Electron affinity and band gap calculated for films with (110) faces

The following table contains calculated values of electron affinity and band gap for 8 films with (110) faces. The calculations were carried out in CP2K 2026.2 with PBE+D4. Before these calculations, the crystal structures had been relaxed with PBEsol.

| crystal | crystal structure | film | electron affinity (eV) | band gap (eV) |
|---|---|---|---|---|
| InP(110) | zinc blende | 6.2 Å | 4.694 | 0.62 |
| AlSb(110) | zinc blende | 8.7 Å | 4.232 | 0.73 |
| GaP(110) | zinc blende | 15.4 Å | 4.179 | 1.10 |
| InAs(110) | zinc blende | 10.8 Å | 4.161 | 0.67 |
| AlCuTe2(110) | I-42d | 8.5 Å | 4.124 | 0.86 |
| GaB2As3(110) | Cmc2_1 | 16.1 Å | 3.768 | 0.80 |
| ZnCdTe2(110) | I-42d | 8.9 Å | 3.177 | 1.72 |
| NaCl(110) | rock salt | 15.8 Å | 1.934 | 4.34 |

- It can be seen that electron affinity and band gap mostly run in opposite directions: the crystals with a larger electron affinity usually have a smaller band gap.
- An exception to this tendency is formed by GaP(110) and GaB2As3(110). The electron affinity of GaP(110) is larger (4.179 eV against 3.768 eV), yet its band gap (1.10 eV) is larger than that of GaB2As3(110) (0.80 eV).
- The smallest electron affinity in this set, 1.934 eV, belongs to NaCl(110), and the largest electron affinity, 4.694 eV, belongs to InP(110).